## Debye temperature and shear modulus for crystals of space group Pm-3m that contain sulfur

This page gathers Debye temperature and shear modulus for 10 crystals of space group Pm-3m that contain sulfur. None of these numbers are measured. They come from PBE calculations run in GPAW.

```json
[
  {"crystal": "Na3SI", "elastic Debye temperature (K)": 228, "shear modulus (GPa)": 11.61},
  {"crystal": "Pb4TeS3", "elastic Debye temperature (K)": 204, "shear modulus (GPa)": 26.92},
  {"crystal": "Ge4TeS3", "elastic Debye temperature (K)": 357, "shear modulus (GPa)": 45.03},
  {"crystal": "Sr3CaS4", "elastic Debye temperature (K)": 349, "shear modulus (GPa)": 33.55},
  {"crystal": "Pb4Te3S", "elastic Debye temperature (K)": 182, "shear modulus (GPa)": 24.29},
  {"crystal": "BaSr3S4", "elastic Debye temperature (K)": 302, "shear modulus (GPa)": 29.81},
  {"crystal": "Pb4SeS3", "elastic Debye temperature (K)": 213, "shear modulus (GPa)": 28.52},
  {"crystal": "Ge4Te3S", "elastic Debye temperature (K)": 302, "shear modulus (GPa)": 42.28},
  {"crystal": "Ba4Se3S", "elastic Debye temperature (K)": 217, "shear modulus (GPa)": 22.21},
  {"crystal": "Pb4Se3S", "elastic Debye temperature (K)": 200, "shear modulus (GPa)": 27.06}
]
```

Ge4TeS3 comes out on top in shear modulus, at 45.03 GPa, while Na3SI sits at the bottom with 11.61 GPa. Crystals with a higher Debye temperature tend to have a higher shear modulus as well, though not in every case. Compare Na3SI with Pb4Se3S: Na3SI has a higher Debye temperature (228 K versus 200 K), and still its shear modulus of 11.61 GPa is lower than the 27.06 GPa of Pb4Se3S. We see the same kind of exception with Ba4Se3S and Pb4TeS3. With 217 K, Ba4Se3S has a higher Debye temperature than Pb4TeS3 at 204 K, but Ba4Se3S has a shear modulus of 22.21 GPa, which is lower than the 26.92 GPa found for Pb4TeS3.